Calculations with PBEsol in ABINIT provided the bulk modulus, band gap and volume per atom of 8 crystals that contain lithium, which are summarized in the table below.

| crystal | structure | bulk modulus (GPa) | band gap (eV) | volume per atom (Å³) |
|---|---|---|---|---|
| LiH | P6_3/mmc | 30.4 | 1.526 | 9.168 |
| LiZr | CsCl type | 61.2 | 0.000 | 18.343 |
| Li5Mg3 | Cmmm | 22.7 | 0.000 | 20.014 |
| Li7Mg | P-6m2 | 16.0 | 0.000 | 20.124 |
| LiF | wurtzite | 54.6 | 7.649 | 9.951 |
| LiCl | rock salt | 34.3 | 6.335 | 16.252 |
| LiMgRhSn | F-43m | 97.1 | 0.000 | 15.985 |
| LiInTe2 | P3m1 | 24.4 | 0.000 | 31.991 |

At the upper end of the volume per atom column stands LiInTe2 with 31.991 Å³. At the lower end stands LiH with 9.168 Å³. When the crystals are compared pairwise, the one with the larger volume per atom mostly has the smaller band gap.

Not every pair follows the rule. For LiF the volume per atom is 9.951 Å³ and for LiH it is 9.168 Å³, yet the band gap of LiF (7.649 eV) is larger than that of LiH (1.526 eV). A similar volume per atom does not imply a similar band gap here. For LiCl the volume per atom is 16.252 Å³ and the band gap 6.335 eV, for LiMgRhSn the volume per atom is 15.985 Å³ and the band gap 0.000 eV.